**The shear modulus, elastic constant C33 and bulk modulus of crystals that contain indium**

We calculated the shear modulus, elastic constant C33 and bulk modulus of 16 crystals that contain indium using PET-MAD-S 1.6 as implemented in UPET 0.3.1. The table below collects the values.

| crystal | structure | shear modulus (GPa) | C33 (GPa) | bulk modulus (GPa) |
|---|---|---|---|---|
| AgInTe2 | I-42d | 10.8 | 47.5 | 40 |
| RbMgInP2 | P-4m2 | 11.3 | 50.9 | 29 |
| AgInTe2 | R3m | 9.0 | 52.5 | 37 |
| Al3GaInSb5 | R3m | 25.1 | 94.9 | 48 |
| InAg2Sn | P-6m2 | 8.9 | 102.3 | 61 |
| GaIn2As2N | I-4m2 | 37.2 | 107.6 | 77 |
| GaInS3 | R3c | 14.3 | 115.1 | 75 |
| Al2GaInSe6 | R3 | 29.3 | 124.8 | 76 |
| Al2InBSb4 | P3m1 | 28.8 | 128.9 | 54 |
| InAuPdSn | P3m1 | 23.6 | 157.1 | 89 |
| V3InCu3Pd | P4mm | 56.3 | 180.4 | 140 |
| GaIn2BiO6 | R3 | 61.6 | 193.8 | 151 |
| In2BAs2N | P3m1 | 31.8 | 196.3 | 81 |
| YGaIn2N4 | P3m1 | 49.3 | 229.5 | 137 |
| ScInN2 | I4_1/amd | 119.2 | 306.7 | 194 |
| Ga2InN3 | P3m1 | 81.7 | 356.1 | 167 |

Where the elastic constant C33 was higher, the bulk modulus was usually higher too. One exception was Al2InBSb4 compared with GaIn2As2N. Its elastic constant C33 was higher, at 128.9 GPa versus 107.6 GPa, but its bulk modulus, at 54 GPa, was lower than the 77 GPa of GaIn2As2N.